The change in volume per atom and gap between filled and empty levels of point defects in crystals that contain oxygen

This table brings together 13 point defects in crystals that contain oxygen and reports their change in volume per atom and gap between filled and empty levels, which we compute with r2SCAN in the unnamed plane-wave code.

<table>
<tr><th>crystal</th><th>crystal structure</th><th>defect</th><th>change in volume (%)</th><th>gap between filled and empty levels (eV)</th></tr>
<tr><td>Li2CrO4</td><td>Cmcm</td><td>12.5% V</td><td>0.5</td><td>0.063</td></tr>
<tr><td>Ta2O5</td><td>Cmmm</td><td>8.33% Pd</td><td>−0.4</td><td>0.000</td></tr>
<tr><td>Al4CO4</td><td>Cmc2_1</td><td>6.25% Pb</td><td>2.6</td><td>1.002</td></tr>
<tr><td>GeO2</td><td>rutile</td><td>Te-doped, cell of 24 atoms</td><td>7.0</td><td>0.961</td></tr>
<tr><td>Ga4GeO8</td><td>C2/m</td><td>Hg-doped, cell of 26 atoms</td><td>5.6</td><td>0.187</td></tr>
<tr><td>Bi2SeO2</td><td>I4/mmm</td><td>12.5% Te</td><td>1.2</td><td>0.606</td></tr>
<tr><td>Nb2Cu3O8</td><td>P-1</td><td>Mo-doped, cell of 26 atoms</td><td>−0.7</td><td>0.000</td></tr>
<tr><td>Ca3SnO</td><td>Pm-3m</td><td>Ge-doped, cell of 40 atoms</td><td>−0.9</td><td>0.158</td></tr>
<tr><td>PbO2</td><td>Pa-3</td><td>Al-doped, cell of 48 atoms</td><td>−2.6</td><td>0.000</td></tr>
<tr><td>NbAlO4</td><td>C2/m</td><td>25% Ga</td><td>1.5</td><td>4.031</td></tr>
<tr><td>ZrHfTi2O8</td><td>Cm</td><td>V-doped, cell of 36 atoms</td><td>−0.3</td><td>0.905</td></tr>
<tr><td>Mg5ZnO6</td><td>Amm2</td><td>3.33% Li</td><td>−0.4</td><td>0.000</td></tr>
<tr><td>HfO2</td><td>P2_1/c</td><td>12.5% Cd</td><td>1.7</td><td>0.029</td></tr>
</table>

The gap between filled and empty levels and the change in volume per atom mostly rise together in this table. Compare V-doped ZrHfTi2O8 with HfO2 with 12.5% Cd: the gap between filled and empty levels of V-doped ZrHfTi2O8, 0.905 eV, exceeds that of HfO2 with 12.5% Cd, 0.029 eV, yet the change in volume per atom of V-doped ZrHfTi2O8, −0.3 %, is smaller than the 1.7 % of HfO2 with 12.5% Cd. Te-doped GeO2 has the largest change in volume per atom in the table, 7.0 %, and Al-doped PbO2 the smallest, −2.6 %.